We calculate the maximum gap near the Fermi level, distance to the site's neighbours, substitution energy and change in volume per atom of 12 point defects in crystals that contain sulfur with r2SCAN, using VASP 6.6.1, and collect the results in the table below.

\begin{tabular}{lrrrrrr}
\hline
crystal & crystal structure & defect & max. gap near the Fermi level (eV) & mean distance to neighbours (Å) & substitution energy (eV) & change in volume (\%) \\
\hline
ZnCu2GeS4 & I-4 & Si-doped, cell of 32 atoms & 1.2 & 2.155 & -0.9 & -0.8 \\
CdS & rock salt & Mn-doped, cell of 32 atoms & 0.3 & 2.658 & -0.6 & -0.8 \\
BaNa2S2 & P-3m1 & Se-doped, cell of 30 atoms & 3.5 & 3.053 & 0.1 & 0.9 \\
Zn2CdS3 & P3m1 & Al-doped, cell of 24 atoms & 2.2 & 2.276 & 0.3 & -0.8 \\
MgZn2CdS4 & P3m1 & Al-doped, cell of 32 atoms & 2.5 & 2.282 & 0.4 & -0.5 \\
MgCd2S3 & P6\_3mc & Hg-doped, cell of 36 atoms & 1.9 & 2.563 & 1.2 & 0.1 \\
Ag3SBr & R3 & As-doped, cell of 35 atoms & 0.8 & 2.578 & 1.6 & 0.3 \\
ZnCd3Se2S2 & P3m1 & Ag-doped, cell of 32 atoms & 1.2 & 2.599 & 2.0 & 0.6 \\
ZnS & wurtzite & Br-doped, cell of 36 atoms & 2.6 & 2.644 & 2.5 & 2.9 \\
Mg2Hg2SeS3 & Fmm2 & Sb-doped, cell of 32 atoms & 0.6 & 2.740 & 2.7 & 2.3 \\
MnS & R-3m & Sb-doped, cell of 28 atoms & 1.0 & 2.759 & 3.8 & 2.6 \\
Mg2SeS & R3m & Sb-doped, cell of 28 atoms & 1.0 & 2.828 & 4.3 & 2.4 \\
\hline
\end{tabular}

At the top of the range for distance to the site's neighbours stands Se-doped BaNa2S2 with 3.053 Å. At the bottom stands Si-doped ZnCu2GeS4 with 2.155 Å. Crystals with a larger distance to the site's neighbours mostly have a larger change in volume per atom as well. One departure is seen for Se-doped BaNa2S2, whose distance to the site's neighbours of 3.053 Å is larger than the 2.644 Å of Br-doped ZnS, while its change in volume per atom of 0.9 % is smaller than the 2.9 % of Br-doped ZnS. Mn-doped CdS and Hg-doped MgCd2S3 likewise go against it. With 2.658 Å, Mn-doped CdS has a larger distance to the site's neighbours than Hg-doped MgCd2S3 with 2.563 Å, yet the change in volume per atom of Mn-doped CdS (-0.8 %) is smaller than that of Hg-doped MgCd2S3 (0.1 %). Mn-doped CdS and Br-doped ZnS show that a similar distance to the site's neighbours (2.658 Å and 2.644 Å) can go with clearly different changes in volume per atom (-0.8 % and 2.9 %). A mean distance to the site's neighbours of 2.391 Å holds for the 5 crystals that contain zinc, against 2.740 Å for the remaining ones.

The defect energies assume neutral defects and atoms exchanged with the pure elements.